## Table of change in volume per atom, distance to the site's neighbours and maximum gap near the Fermi level for point defects in crystals that contain calcium

Below are the change in volume per atom, distance to the site's neighbours and maximum gap near the Fermi level of 13 point defects in crystals that contain calcium, all calculated with PBEsol in Quantum ESPRESSO.

| crystal | crystal structure | defect | change in volume (%) | mean distance to neighbours (Å) | max. gap near the Fermi level (eV) |
|---|---|---|---|---|---|
| CaF2 | fluorite | 25% Ba | 11.77 | 2.5647 | 6.44 |
| Ca4Te3Se | Pm-3m | Pb-doped, cell of 32 atoms | 0.73 | 3.1485 | 1.53 |
| CaCd2C3N6 | C2/m | 5.56% O | 1.45 | 1.2162 | 2.36 |
| NaCaBO3 | C2/c | 16.7% Cl | 21.79 | 1.9405 | 1.94 |
| Na3CaYSe4 | P-43m | Pb-doped, cell of 36 atoms | 0.97 | 2.8703 | 2.42 |
| Ca6PtO8 | Fm-3m | S-doped, cell of 60 atoms | 2.48 | 2.5158 | 1.84 |
| CaS | rock salt | 12.5% P | 1.05 | 2.8493 | 1.47 |
| Ca2AsCl | P3m1 | Ag-doped, +1.5% biaxial strain in the (0001) plane, cell of 36 atoms | 0.84 | 2.8542 | 1.61 |
| Ca3GeO | Imma | P-doped, cell of 30 atoms | −0.91 | 3.3089 | 0.21 |
| CaAgPO4 | Cmcm | Hg-doped, cell of 28 atoms | 1.88 | 2.5612 | 1.41 |
| CaCd2P2 | P-3m1 | Sb-doped, cell of 30 atoms | 0.20 | 2.8878 | 0.73 |
| SrCaTi2O6 | I-42m | Sb-doped, cell of 40 atoms | 1.46 | 1.9726 | 2.54 |
| CaGe2O5 | P-1 | 10% Se | 8.80 | 2.3805 | 1.81 |

Where the distance to the site's neighbours is larger, the change in volume per atom tends to be smaller. Compare CaF2 with 25% Ba with CaCd2C3N6 with 5.56% O. The distance to the site's neighbours of CaF2 with 25% Ba is larger (2.5647 Å against 1.2162 Å), and still its change in volume per atom of 11.77 % is larger than that of CaCd2C3N6 with 5.56% O, which is 1.45 %. NaCaBO3 with 16.7% Cl has the largest change in volume per atom in the table, at 21.79 %, and P-doped Ca3GeO the smallest, at −0.91 %.